Below are 9 crystals of space group P3m1 that contain phosphorus. For each one, MACE 0.3.16 calculations at the MACE-MPA-0 level give the bulk modulus, elastic constant C11, minimum optical phonon frequency and longitudinal speed of sound shown.

| crystal | bulk modulus (GPa) | C11 (GPa) | min. optical phonon at Γ (cm⁻¹) | longitudinal speed of sound (km/s) |
|---|---|---|---|---|
| Al5GaP3N3 | 117 | 166.8 | 66 | 7.751 |
| InBP2 | 70 | 84.0 | 87 | 4.886 |
| Al3P2N | 100 | 147.7 | 96 | 7.760 |
| In3As2P | 58 | 95.0 | 41 | 4.170 |
| AlGa3SbP3 | 68 | 106.5 | 51 | 5.309 |
| FeMoSbP | 119 | 174.2 | 115 | 4.904 |
| FeMoBiP | 107 | 186.1 | 77 | 4.135 |
| Al2GaSbP2 | 74 | 122.5 | 60 | 5.741 |
| FeMoAsP | 186 | 255.7 | 150 | 6.345 |

The bulk modulus is highest for FeMoAsP, at 186 GPa, and lowest for In3As2P, at 58 GPa. You can see a tendency for the elastic constant C11 to be higher where the bulk modulus is higher.

Al5GaP3N3 does not fit this tendency: its bulk modulus is higher than that of FeMoBiP (117 GPa against 107 GPa), yet its elastic constant C11 is lower, 166.8 GPa against 186.1 GPa. Split the table into the 3 crystals that contain molybdenum and the rest. The mean bulk modulus is 137 GPa in the first group and 81 GPa in the second.